## The formation energy, density and volume per atom of crystals of space group P2_1/m from calculation

We calculated the formation energy, density and volume per atom of 15 crystals of space group P2_1/m with PET-MAD-S 1.6 in UPET 0.3.1 and list the results below. Unlike the other columns, the mean atomic mass comes from the formula, not from the calculations.

```
crystal    mean atomic mass (u)  formation energy (eV/atom)  density (g/cm³)  volume per atom (Å³)
LaAsS3                       62                     -1.4030              4.5                 23.01
Ba2BrClF2                    71                     -3.5929              4.8                 24.49
LaAsSe3                      90                     -1.2256              5.8                 25.84
HfTi3Si4                     54                     -0.8026              5.9                 15.38
HfSiGeN4                     48                     -1.0007              6.1                 12.96
Sc2GaInN4                    41                     -1.1055              6.1                 11.17
RbHfAgTe3                   126                     -0.9409              6.4                 32.88
TiTaSi4                      57                     -0.4487              6.6                 14.32
TiMo                         72                     -0.1268              7.4                 16.06
In2CuSn                     103                      0.0398              7.7                 22.23
HfTiGe2                      93                     -0.6445              9.0                 17.16
CdAg2Sn                     112                      0.0296              9.2                 20.09
TaMoAs2                     107                     -0.4199             10.4                 17.08
CuPd2Sn                      99                     -0.3330             10.6                 15.50
Hf2SiSn                     126                     -0.5438             10.6                 19.72
```

At the top of the formation energy scale stands In2CuSn with 0.0398 eV/atom, at the bottom Ba2BrClF2 with -3.5929 eV/atom. Ordered by formation energy, the crystals fall roughly into the same order of density. In2CuSn is an exception: its formation energy is higher than that of Hf2SiSn (0.0398 eV/atom against -0.5438 eV/atom), yet its density is lower (7.7 g/cm³ against 10.6 g/cm³). Splitting the table into the 4 crystals that contain tin and the rest gives a mean formation energy of -0.2019 eV/atom for the first group and -1.0646 eV/atom for the second. Some of the crystals considered exist only on paper, and calculations of this kind cannot show whether all of them can be made.